**Data for crystals of space group P3m1: volume per atom, bulk modulus and Poisson's ratio**

Listed below are the volume per atom, bulk modulus and Poisson's ratio of 11 crystals of space group P3m1. All values were obtained from calculations with PBEsol in VASP.

| crystal | volume per atom (Å³) | bulk modulus (GPa) | Poisson's ratio |
|---|---|---|---|
| InBSbN | 17.15 | 95.8 | 0.30 |
| AlAgS2 | 17.86 | 88.0 | 0.32 |
| InBP2 | 17.71 | 87.9 | 0.29 |
| AlGaBAs3 | 19.70 | 82.4 | 0.25 |
| MgZn2SeS2 | 21.38 | 66.2 | 0.34 |
| Cd6SeS5 | 25.41 | 59.9 | 0.37 |
| BeCd3Se2S2 | 23.62 | 59.8 | 0.36 |
| CdHg3TeS3 | 27.47 | 53.4 | 0.38 |
| ZnHgTeS | 26.63 | 49.8 | 0.37 |
| Mg3TeSeS | 27.08 | 45.5 | 0.36 |
| MgCd3Te2Se2 | 30.93 | 44.5 | 0.37 |

The highest bulk modulus in the table is found for InBSbN (95.8 GPa), the lowest for MgCd3Te2Se2 (44.5 GPa). A larger volume per atom tends to go with a lower bulk modulus in this table. AlAgS2 and InBP2 run against this tendency. Although AlAgS2 has the larger volume per atom (17.86 Å³, compared with 17.71 Å³ for InBP2), its bulk modulus of 88.0 GPa is higher than the 87.9 GPa of InBP2. The mean bulk modulus is 88.7 GPa among the 3 crystals that contain boron and 58.4 GPa among those that do not.